Crystals that contain silicon and their elastic constant C12, maximum zone-centre phonon frequency without LO shift and longitudinal speed of sound

Below are 12 crystals that contain silicon. For each, the elastic constant C12, maximum zone-centre phonon frequency without LO shift and longitudinal speed of sound are given. The values come from PET-MAD-S 1.6 calculations in UPET.

| crystal | C12 (GPa) | max. phonon at Γ, no LO shift (cm⁻¹) | longitudinal speed of sound (km/s) |
|---|---|---|---|
| SiGe5N8 (R-3m) | 127.31 | 871.16 | 8.83 |
| Zr3Si3N8 (R-3m) | 170.45 | 854.66 | 8.95 |
| Si4SnC5 (I-4) | 85.37 | 809.74 | 9.76 |
| HfWSiC (R3m) | 115.00 | 626.05 | 5.18 |
| HfMoSiN (R3m) | 110.19 | 526.99 | 5.51 |
| Si11Sn (P3m1) | 51.17 | 498.82 | 7.29 |
| SiGe (P-6m2) | 49.96 | 466.51 | 6.04 |
| W2Si3Ge (P4mm) | 109.36 | 441.82 | 6.26 |
| Si4Ge5Sn3 (P3m1) | 42.08 | 435.56 | 4.87 |
| Si2Ge3Sn (P3m1) | 42.04 | 401.71 | 5.03 |
| TiTaSi2 (R-3m) | 79.32 | 400.75 | 5.43 |
| SiPb3 (R3m) | 30.35 | 284.98 | 2.73 |

As a rule, the maximum zone-centre phonon frequency without LO shift is higher where the longitudinal speed of sound is higher. The rule is not strict. Compare W2Si3Ge and HfWSiC. The longitudinal speed of sound of W2Si3Ge is higher: 6.26 km/s against 5.18 km/s. But its maximum zone-centre phonon frequency without LO shift is lower: 441.82 cm⁻¹ against 626.05 cm⁻¹.

Si4SnC5 has the highest longitudinal speed of sound in the table, 9.76 km/s. SiPb3 has the lowest longitudinal speed of sound, 2.73 km/s. The mean longitudinal speed of sound is 7.76 km/s for the 3 crystals that contain nitrogen, and 5.84 km/s for the rest.